Computed outward shift of the neighbours, maximum shift of a host atom and defect formation energy of point defects in crystals that contain calcium

The values below were calculated, not measured. They cover outward shift of the neighbours, maximum shift of a host atom and defect formation energy for 11 point defects in crystals that contain calcium and were obtained with PBE in Quantum ESPRESSO 7.5.

```
crystal    crystal structure                                                                 defect  mean outward shift of neighbours (Å)  max. shift of a host atom (Å)  defect formation energy (eV)
CaAlF5                  C2/c                                           Al vacancy, cell of 27 atoms                                   0.1                           0.49                        16.656
CaSO4                  F-43m                                            S vacancy, cell of 23 atoms                                  -0.2                           0.32                        13.826
Na2CaOF2              P4/mmm                                           Ca vacancy, cell of 23 atoms                                   0.2                           0.52                         8.677
Ca2Pt3O8                R-3m                                           Ca vacancy, cell of 25 atoms                                   0.1                           0.16                         7.568
SrCaCu2O4             I4/mmm                                    Cu-on-Sr antisite, cell of 32 atoms                                  -0.1                           0.18                         6.585
BaCaTi2O6               P4mm                              O vacancy (site 3 of 4), cell of 29 atoms                                  -0.1                           0.36                         5.298
CaV2O6                  C2/m                              O vacancy (site 1 of 3), cell of 26 atoms                                   0.1                           0.25                         4.154
Ca2Ge                 I4/mmm  Ca vacancy, +1.5% biaxial strain in the (001) plane, cell of 23 atoms                                   0.1                           0.20                         2.690
Na3CaYSe4              P-43m                                     Ca-on-Y antisite, cell of 36 atoms                                   0.2                           0.16                         1.524
CaAl2            cubic Laves                                    Al-on-Ca antisite, cell of 24 atoms                                   0.0                           0.12                         0.602
CaCuO2                P4/mmm                                    Ca-on-Cu antisite, cell of 32 atoms                                   0.1                           0.16                        -2.805
```

Where the maximum shift of a host atom was larger, the defect formation energy was mostly higher too. The O vacancy in CaV2O6 and the Ca vacancy in Ca2Pt3O8 did not fit the tendency. The O vacancy in CaV2O6 had the larger maximum shift of a host atom, 0.25 Å against 0.16 Å, and still the lower defect formation energy, 4.154 eV against 7.568 eV. At the top of the range in defect formation energy stood the Al vacancy in CaAlF5 with 16.656 eV, and at the bottom the Ca-on-Cu antisite in CaCuO2 with -2.805 eV. Only neutral defects were considered. Their energies assume exchange of atoms with the pure elements.